### Transverse speed of sound, shear modulus and density of states near the Fermi level of crystals that contain nitrogen from calculation

Below are the calculated transverse speed of sound, shear modulus and density of states near the Fermi level of 13 crystals that contain nitrogen. All values come from PBE calculations in the unnamed code.

```
crystal	transverse speed of sound (km/s)	shear modulus (GPa)	DOS within 0.2 eV of the Fermi level (states/eV per atom)
TaVN2 (Imm2)	4.639	235	0.090
WMoN2 (P6_3/mmc)	4.029	204	0.360
HfTi4N5 (R-3m)	4.941	178	0.417
Sc3HfN4 (Pm-3m)	5.069	172	0.149
ScHfN2 (P4/nmm)	4.313	168	0.232
Hf3Ti2N5 (C2/m)	3.870	159	0.396
ScN (rock salt)	6.033	155	0.020
Zr3Hf2N5 (R-3m)	3.968	153	0.326
HfVN2 (Pmmn)	3.735	146	0.487
Ti3InN4 (Pm-3m)	4.733	139	0.481
CrN (rock salt)	4.066	102	1.172
Sc2CN (R-3m)	4.840	93	0.506
Sr4In2PN (Amm2)	1.843	14	0.501
```

As a tendency, the shear modulus is lower for the crystals with a higher density of states near the Fermi level. WMoN2 and ScN run against this tendency. The density of states near the Fermi level is 0.360 states/eV per atom for WMoN2 and 0.020 states/eV per atom for ScN, but the shear modulus of WMoN2, 204 GPa, is higher than that of ScN, 155 GPa. HfTi4N5 is also an exception: its density of states near the Fermi level is higher than that of Zr3Hf2N5 (0.417 states/eV per atom against 0.326 states/eV per atom), yet its shear modulus is higher (178 GPa against 153 GPa).